A comparison of mean nearest-neighbour distance, band gap and density in crystals of space group Pm

In the following table, 12 crystals of space group Pm are compared by their mean nearest-neighbour distance, band gap and density. These values come from calculations with LDA in CP2K.

```
crystal        mean nearest-neighbour distance (Å)  band gap (eV)  density (g/cm³)
Al2GaInSbAs3                                2.5029            0.0            4.855
AlGa4In3Sb8                                 2.6581            0.0            5.611
AlGa2InSb2As2                               2.5107            0.0            5.317
InFeH2Se4                                   2.0604            0.0            5.382
Si3C                                        1.9386            0.0            2.778
SiGe2Sn                                     2.4265            0.0            5.115
GeSnSb4Te5S3                                2.7721            0.0            6.089
Fe2Te3Se                                    2.4497            0.0            8.214
Bi3SbTe6                                    3.0457            0.2            7.568
Bi2Sb6Te6Se5S                               2.9070            0.2            6.795
AlGa5Sb6                                    2.6228            0.3            5.490
Al8As3P5                                    2.3656            1.6            2.965
```

The mean nearest-neighbour distance ranges from 1.9386 Å for Si3C up to 3.0457 Å for Bi3SbTe6. The density and the mean nearest-neighbour distance seem to follow each other: in most cases, a crystal with a higher density also has a larger mean nearest-neighbour distance. Fe2Te3Se departs from this tendency: its density is higher than that of AlGa4In3Sb8 (8.214 g/cm³ against 5.611 g/cm³), yet its mean nearest-neighbour distance is smaller (2.4497 Å against 2.6581 Å). With LDA, the calculated band gaps tend to be smaller than the measured values.